We calculate the Debye temperature, Grüneisen parameter and entropy at 298 K of 8 crystals of three elements with PBEsol in VASP 6.6.1 and collect the values in the table below.

| crystal | structure | elastic Debye temperature (K) | Grüneisen parameter at 300 K | entropy at 298 K (J/(K·mol of atoms)) |
|---|---|---|---|---|
| NaCoO2 | R-3m | 672 | 1.4 | 15.1 |
| B3SbAs2 | I-4m2 | 585 | 0.8 | 17.6 |
| Sc2InN3 | P3m1 | 429 | 0.7 | 18.8 |
| NbFeSb | half-Heusler | 407 | 1.6 | 27.8 |
| GaAlAs2 | P3m1 | 349 | 0.6 | 30.7 |
| Ca2PBr | R-3m | 311 | 1.5 | 34.7 |
| GaAgSe2 | I-42d | 209 | 0.5 | 40.7 |
| PdBiSe | P2_13 | 212 | 1.5 | 41.4 |

The Grüneisen parameter and the Debye temperature show no clear relation in this table. The Grüneisen parameter ranges from 0.5 for GaAgSe2 to 1.6 for NbFeSb.